We calculated the band gaps of 7 crystals that contain antimony with PBEsol0, using VASP, and collect the values below. Structures used here come from earlier relaxations with PBE+D3(BJ). The mean atomic mass listed here is derived from the formula rather than calculated.

| crystal | mean atomic mass (u) | band gap (eV) |
|---|---|---|
| CuSbCl2F2 (Pmn2_1) | 49.0 | 2.920 |
| CuSbBr2F2 (Pmn2_1) | 63.9 | 2.726 |
| BiSbS3 (P2_1/m) | 85.4 | 1.525 |
| Sb4Te3Se3 (Pm) | 110.7 | 1.294 |
| BiSbSe3 (P2_1/m) | 113.5 | 0.911 |
| BiSb3Te6 (Pm) | 134.0 | 0.782 |
| BiSbTe3 (P2_1/m) | 142.7 | 0.925 |

The band gap spans from 0.782 eV for BiSb3Te6 to 2.920 eV for CuSbCl2F2. Crystals with a higher mean atomic mass mostly have a smaller band gap. BiSbTe3 and BiSbSe3 go against this tendency. BiSbTe3 has the higher mean atomic mass (142.7 u against 113.5 u), yet its band gap, 0.925 eV, is larger than that of BiSbSe3, 0.911 eV. Among the 4 crystals that contain bismuth, the band gap averages 1.036 eV. Outside this group the average is 2.313 eV.